The change in volume per atom and substitution energy of the 6 silver-doped crystals in the following table are calculated values, obtained with PBEsol as implemented in the unnamed plane-wave code.

```
crystal,crystal structure,defect,change in volume (%),substitution energy (eV)
MgZn2O3,P3m1,"Ag-doped, cell of 48 atoms",1.1,3.9
FeCo,CsCl type,"Ag-doped, cell of 32 atoms",1.4,1.2
ZrN,rock salt,"Ag-doped, cell of 54 atoms",0.4,5.5
MoN,P6_3mc,"Ag-doped, cell of 32 atoms",1.4,4.4
CaCdC2O6,R-3,"Ag-doped, cell of 40 atoms",-0.7,7.7
BaPtSi3,I4mm,"Ag-doped, cell of 25 atoms",1.2,2.0
```

In general, a larger change in volume per atom goes along with a lower substitution energy in this set. This is not without exceptions. Ag-doped MoN, whose change in volume per atom of 1.4 % is larger than that of Ag-doped BaPtSi3 (1.2 %), has a substitution energy of 4.4 eV, which is higher than the 2.0 eV of Ag-doped BaPtSi3.

All defects considered here are neutral, with energies given for atoms exchanged with the pure elements.